We consider 9 crystals that contain tin. Their minimum direct gap and formation energy were computed in VASP at the PBEsol level and are listed below.

```
crystal        structure  minimum direct gap (eV)  formation energy (eV/atom)
ZnSnN2              R-3m                     0.72                        0.14
MgCu2SnS4            I-4                     0.34                       -0.63
Ba3Sn2          P4_32_12                     0.57                       -0.71
Cs2SnPbBr3Cl3       Pmmm                     0.83                       -1.44
CaZrSnPbO6         F-43m                     3.25                       -2.38
KBaNbSnO6          F-43m                     3.23                       -2.51
ZrHfSnPbO6          Imm2                     2.02                       -2.58
MgSc2SnO6           Imm2                     1.54                       -2.75
BaSnF4              R-3m                     3.85                       -3.03
```

The formation energy spans a range from -3.03 eV/atom for BaSnF4 to 0.14 eV/atom for ZnSnN2. An inverse trend is visible. Crystals with a larger minimum direct gap mostly show a lower formation energy. Compare CaZrSnPbO6 and MgSc2SnO6. The minimum direct gap of CaZrSnPbO6 is larger, at 3.25 eV against 1.54 eV. Yet its formation energy is higher: -2.38 eV/atom against -2.75 eV/atom. On average, the formation energy is -2.55 eV/atom for the 4 crystals that contain oxygen, and -1.13 eV/atom for the rest.